This table covers 11 crystals of space group P3m1. Their band gaps were obtained from calculations with HSEsol in the unnamed code. Before these calculations, the structures had been relaxed using PBE+D3(BJ). The mean atomic mass is determined by the formula and is independent of the calculations.

| crystal | band gap (eV) | mean atomic mass (u) |
|---|---|---|
| Pt4TeSe4S3 | 0.000 | 110.00 |
| NaInI4 | 0.000 | 107.57 |
| Ta3VSe8 | 0.000 | 102.13 |
| W2TeS3 | 0.884 | 98.58 |
| In8Te2Se3S3 | 0.833 | 94.18 |
| VReTeS3 | 0.000 | 76.82 |
| NaInBr4 | 0.421 | 76.24 |
| TiSn2Se2S4 | 0.753 | 63.50 |
| TiAsCl | 1.121 | 52.75 |
| Al8Te2Se3S3 | 1.091 | 50.26 |
| NaInCl4 | 1.192 | 46.60 |

The band gap decreases steadily down the group in the series NaInCl4 1.192 eV, NaInBr4 0.421 eV, NaInI4 0.000 eV. A larger band gap tends to go with a lower mean atomic mass, although not in every case. Take W2TeS3 and NaInBr4. The band gap of W2TeS3 is larger, 0.884 eV against 0.421 eV, but its mean atomic mass, 98.58 u, is higher than that of NaInBr4, 76.24 u.